Elastic constant C12, minimum optical phonon frequency, elastic constant C13 and transverse speed of sound computed for a set of crystals that contain rhodium

The table lists the elastic constant C12, minimum optical phonon frequency, elastic constant C13 and transverse speed of sound of 10 crystals that contain rhodium, calculated with PET-OMAD-S in UPET.

| crystal | structure | C12 (GPa) | min. optical phonon at Γ (cm⁻¹) | C13 (GPa) | transverse speed of sound (km/s) |
|---|---|---|---|---|---|
| Rh5Mo | P-62m | 200.0 | 164 | 208 | 3.289 |
| VRh8 | I4/mmm | 112.3 | 140 | 194 | 3.700 |
| TaNbRh6 | P4/mmm | 109.6 | 123 | 186 | 3.377 |
| CuRh3 | P-6m2 | 153.4 | 99 | 160 | 3.114 |
| CaRh2Ge2 | I4/mmm | 82.7 | 138 | 76 | 2.661 |
| NaRhO2 | R-3m | 98.1 | 173 | 71 | 3.326 |
| LiLa2Rh2 | P4/mbm | 61.3 | 25 | 56 | 1.583 |
| SrRh2P2 | I4/mmm | 83.3 | 93 | 50 | 2.358 |
| BaRh2P2 | I4/mmm | 75.6 | 87 | 48 | 2.660 |
| KRh2P2 | I4/mmm | 70.5 | 110 | 24 | 2.650 |

Most crystals with a higher transverse speed of sound also show a higher minimum optical phonon frequency. VRh8 and NaRhO2 are one exception to this tendency: VRh8 has the higher transverse speed of sound (3.700 km/s against 3.326 km/s), yet its minimum optical phonon frequency is lower (140 cm⁻¹ against 173 cm⁻¹). The transverse speed of sound ranges from 1.583 km/s for LiLa2Rh2 to 3.700 km/s for VRh8.